We calculated the transverse speed of sound and formation energy of 14 crystals that contain caesium using r2SCAN as implemented in GPAW 26.7.0, and the results are collected in the following table.

```
crystal            structure  transverse speed of sound (km/s)  formation energy (eV/atom)
CsKMgTe2               P-4m2                             1.381                      -0.899
CsRbCd2Br6             Fm-3m                             1.745                      -1.566
CsCdBr3     cubic perovskite                             1.739                      -1.594
Cs8TeSeS2               C2/m                             1.140                      -1.244
CsPbCl3     cubic perovskite                             1.614                      -1.765
CsKMgSe2               P-4m2                             1.587                      -1.026
CsCdI3      cubic perovskite                             1.501                      -1.281
CsBr               rock salt                             1.217                      -2.122
CsRbPtI6               F-43m                             1.055                      -1.110
CsGeI3      cubic perovskite                             1.663                      -1.059
CsPbI3      cubic perovskite                             1.298                      -1.318
CsLiS               P6_3/mmc                             2.252                      -1.331
CsGaS2                  C2/c                             1.469                      -1.270
CsBr               CsCl type                             1.471                      -2.128
```

No systematic connection between the formation energy and the transverse speed of sound is apparent in these data. Of all entries, CsLiS shows the highest transverse speed of sound, 2.252 km/s, and CsRbPtI6 the lowest, 1.055 km/s.